The following table holds calculated substitution energy, distance to the site's neighbours and maximum gap near the Fermi level for 13 point defects in crystals that contain zinc. The calculations used PBEsol and were run in the unnamed plane-wave code.

```
crystal	crystal structure	defect	substitution energy (eV)	mean distance to neighbours (Å)	max. gap near the Fermi level (eV)
MgZn6CdO8	Cm	F-doped, cell of 32 atoms	-0.1	2.2187	0.69
Mg3Zn3SeS5	P3m1	Li-doped, cell of 36 atoms	0.4	2.4495	1.99
ZnAlGaO4	Imma	Li-doped, cell of 28 atoms	1.1	1.9663	3.47
ZnTe	wurtzite	Ag-doped, cell of 36 atoms	1.2	2.7002	1.16
Mg2ZnCd2S5	Imm2	Te-doped, cell of 30 atoms	1.2	2.7262	1.74
ZnCu2SiSe4	Pmn2_1	In-doped, cell of 32 atoms	1.2	2.7299	0.20
ZnAlGaSe4	I-4	Cd-doped, cell of 35 atoms	1.3	2.6079	1.79
Zn2SeS	Pmn2_1	Br-doped, cell of 32 atoms	1.9	2.6544	1.39
ZnGa2O4	spinel	Co-doped, cell of 28 atoms	2.2	1.9262	1.29
Mg3Zn2CdO6	P31m	Cu-doped, cell of 36 atoms	2.7	1.9687	0.44
InGaZnO4	R3m	Ir-doped, cell of 49 atoms	2.9	2.0592	1.20
TiZnO3	R-3	Ag-doped, cell of 40 atoms	3.7	2.2226	2.14
MgZn3O4	Cm	N-doped, −2.4% biaxial strain in the (11-20) plane, cell of 32 atoms	5.7	1.9816	0.81
```

With 3.47 eV, Li-doped ZnAlGaO4 has the largest maximum gap near the Fermi level of all, while the maximum gap near the Fermi level of In-doped ZnCu2SiSe4, 0.20 eV, is the smallest in the table. In this table, the maximum gap near the Fermi level and the substitution energy are not related in any clear way. Averaged over the 4 crystals that contain gallium, the maximum gap near the Fermi level is 1.94 eV. Over the remaining crystals it is 1.17 eV.

Energies of the neutral defects are referred to the pure elements, with which the atoms are exchanged.